### Computed distance to the site's neighbours and change in volume per atom of point defects in crystals that contain vanadium

The following values are calculated, not measured: distance to the site's neighbours and change in volume per atom for 8 point defects in crystals that contain vanadium, obtained with PBEsol in VASP.

| crystal | crystal structure | defect | mean distance to neighbours (Å) | change in volume (%) |
|---|---|---|---|---|
| VPtSi | half-Heusler | 12.5% Al | 2.54 | 0.364 |
| TaVO4 | Cmmm | 25% Cl | 2.47 | 18.938 |
| Zr4VC5 | R-3m | 20% B | 2.42 | 2.268 |
| Zr3VC4 | Pm-3m | Sc-doped, cell of 32 atoms | 2.40 | 2.402 |
| VNiSi | half-Heusler | 25% Fe | 2.32 | −1.092 |
| LuVS4 | I4_1/amd | Hf-doped, cell of 36 atoms | 2.31 | 2.190 |
| NbVN2 | Pmm2 | 12.5% Sb | 2.30 | 1.485 |
| Ta3VO10 | Amm2 | 10% N | 1.96 | 3.948 |

Within this table, knowing the change in volume per atom of a crystal tells one little about its distance to the site's neighbours.